The table lists the elastic constant C12 and volume per atom of 9 crystals that contain hafnium, calculated with MACE-MPA-0 in MACE 0.3.16.

```
crystal              C12 (GPa)  volume per atom (Å³)
HfNb2O6 (P-3m1)          202.2                 10.76
HfTiCN (P4mm)            178.9                 11.14
HfVO4 (P-42_1m)          178.8                 11.54
HfCrN2 (P4/mmm)          176.6                 10.37
HfCo6Si6 (P6/mmm)        123.9                 12.00
Hf2BO (R-3m)             110.1                 13.18
SrHfO3 (P4/mbm)           88.5                 13.96
Ba3HfSn2O9 (P4/mmm)       79.1                 14.72
K2HfRuO6 (Fm-3m)          71.0                 13.11
```

Among these crystals, Ba3HfSn2O9 has the largest volume per atom (14.72 Å³) and HfCrN2 the smallest volume per atom (10.37 Å³). Elastic constant C12 and volume per atom are negatively correlated in this set: crystals whose elastic constant C12 is higher mostly have a smaller volume per atom.

This does not apply to every pair. HfTiCN has a higher elastic constant C12 than HfCrN2 (178.9 GPa and 176.6 GPa) and nevertheless a larger volume per atom (11.14 Å³ and 10.37 Å³). For the crystals that contain oxygen, 6 in number, the volume per atom averages 12.88 Å³. The others average 11.17 Å³.